Listed below are 19 crystals of space group I4/mmm with their density, formation energy and mean nearest-neighbour distance. The values were calculated in UPET 0.3.1 at the PET-OMat-S level. The mean atomic mass was obtained from the formula of each crystal, not from the calculations.

<table>
<tr><th>crystal</th><th>density (g/cm³)</th><th>formation energy (eV/atom)</th><th>mean atomic mass (u)</th><th>mean nearest-neighbour distance (Å)</th></tr>
<tr><td>ScAl8Co4</td><td>4.56</td><td>−0.5105</td><td>38</td><td>2.5278</td></tr>
<tr><td>YMn2Si2</td><td>5.41</td><td>−0.6571</td><td>51</td><td>2.4952</td></tr>
<tr><td>RuSi2</td><td>6.52</td><td>−0.2005</td><td>52</td><td>2.4996</td></tr>
<tr><td>AlGaFe4Co6</td><td>8.01</td><td>−0.1860</td><td>56</td><td>2.4561</td></tr>
<tr><td>MnFe3Ni4</td><td>8.41</td><td>−0.0424</td><td>57</td><td>2.5142</td></tr>
<tr><td>Fe2CoNi</td><td>8.41</td><td>−0.0102</td><td>57</td><td>2.4852</td></tr>
<tr><td>CeFe2Si2</td><td>6.69</td><td>−0.6574</td><td>62</td><td>2.4441</td></tr>
<tr><td>Co5Pd3N2</td><td>9.23</td><td>0.0472</td><td>64</td><td>2.0764</td></tr>
<tr><td>Mn2NiPd</td><td>8.30</td><td>−0.0889</td><td>69</td><td>2.6288</td></tr>
<tr><td>Al3Au</td><td>6.96</td><td>−0.1062</td><td>69</td><td>2.8515</td></tr>
<tr><td>InCo2Ni</td><td>9.22</td><td>0.1495</td><td>73</td><td>2.6220</td></tr>
<tr><td>SrCu2As2</td><td>6.30</td><td>−0.5123</td><td>73</td><td>2.6483</td></tr>
<tr><td>Ge6SnSe7</td><td>5.44</td><td>−0.2303</td><td>79</td><td>2.6669</td></tr>
<tr><td>LaNi2Sn2</td><td>7.77</td><td>−0.5150</td><td>99</td><td>2.7150</td></tr>
<tr><td>Cd3TeSe2</td><td>6.75</td><td>−0.3960</td><td>104</td><td>2.8398</td></tr>
<tr><td>BaMnSb2</td><td>5.92</td><td>−0.4605</td><td>109</td><td>3.0451</td></tr>
<tr><td>PtGe2</td><td>10.83</td><td>−0.0079</td><td>113</td><td>2.6644</td></tr>
<tr><td>TlPd3</td><td>12.81</td><td>−0.2086</td><td>131</td><td>2.8481</td></tr>
<tr><td>Co2NiPt5</td><td>17.00</td><td>−0.0745</td><td>144</td><td>2.7019</td></tr>
</table>

Where the formation energy was higher, the density was usually higher too. The tendency did not hold for Ge6SnSe7 and LaNi2Sn2. Ge6SnSe7 had a formation energy of −0.2303 eV/atom and a density of 5.44 g/cm³, while LaNi2Sn2 had −0.5150 eV/atom and 7.77 g/cm³, so the higher formation energy came with the lower density. Another exception concerned MnFe3Ni4 and TlPd3. Although MnFe3Ni4 had the higher formation energy, at −0.0424 eV/atom against −0.2086 eV/atom, its density was lower, at 8.41 g/cm³ against 12.81 g/cm³ for TlPd3.